# A table of elastic constant C44, entropy at 298 K, longitudinal speed of sound and density for crystals that contain niobium

We report the elastic constant C44, entropy at 298 K, longitudinal speed of sound and density of 9 crystals that contain niobium, calculated at the PBEsol level with VASP.

```
crystal            C44 (GPa)  entropy at 298 K (J/(K·mol of atoms))  longitudinal speed of sound (km/s)  density (g/cm³)
TaNbRuW (F-43m)        104.3                                     33                               5.391            14.64
Ta3NbC4 (P4/mmm)       173.6                                     20                               6.962            12.93
Nb3Ir (Pm-3n)           83.6                                     33                               5.740            11.73
Nb3Os (Pm-3n)           70.5                                     32                               5.654            11.69
TiNbRu6 (P4/mmm)       165.7                                     34                               6.448            11.06
NbAlRu2 (Heusler)      119.9                                     26                               6.709             9.32
ZrNbC (R3m)             19.0                                     22                               5.653             7.15
NbSi2 (P6_422)         138.8                                     21                               8.217             5.74
NaNbO3 (R3c)            42.4                                     21                               6.445             4.57
```

A higher elastic constant C44 mostly goes with a higher longitudinal speed of sound, though not in every case. Compared with NaNbO3, TaNbRuW has a higher elastic constant C44 (104.3 GPa versus 42.4 GPa) and yet a lower longitudinal speed of sound (5.391 km/s versus 6.445 km/s). Across the set, elastic constant C44 spans 19.0 GPa (ZrNbC) to 173.6 GPa (Ta3NbC4).